For 14 crystals that contain nickel, the volume per atom and density below were calculated with LDA using the unnamed plane-wave code. Mean atomic masses follow from the formulas, not from the calculations.

```
crystal,structure,volume per atom (Å³),density (g/cm³),mean atomic mass (u)
Hf2Ni,antifluorite,18.59,12.4,138.6
ZnNiTe2,R3m,23.98,6.6,94.8
Hf3Ni2Si3,Cmcm,14.50,10.6,92.1
NiCu7Ag2Ir2,Pmm2,12.25,12.5,92.0
Co3Ni4Sn4,P3m1,13.64,9.8,80.6
LaNiSi,I4_1md,19.22,6.5,75.2
NiGeAs,half-Heusler,15.34,7.4,68.7
Co3Ni4Ge4,P3m1,11.53,9.2,63.8
NbVNi4,Pmmn,11.47,9.1,63.1
Mn6NiPtN2,P4/mmm,9.82,10.3,61.1
Ni7Si2Ge2,P3m1,11.29,8.2,55.7
Ni2SiGe,P2_1,11.59,7.8,54.5
Al2CoNi,P4/mmm,11.15,6.4,42.9
NiO,P6_3/mmc,9.60,6.5,37.3
```

The volume per atom ranges from 9.60 Å³ for NiO to 23.98 Å³ for ZnNiTe2. The mean atomic mass mostly follows the volume per atom, being higher in crystals whose volume per atom is larger. Against this, LaNiSi has a larger volume per atom than Hf3Ni2Si3 (19.22 Å³ against 14.50 Å³) but a lower mean atomic mass (75.2 u against 92.1 u).

Compared with measurement, LDA usually gives slightly smaller volumes and hence slightly higher densities.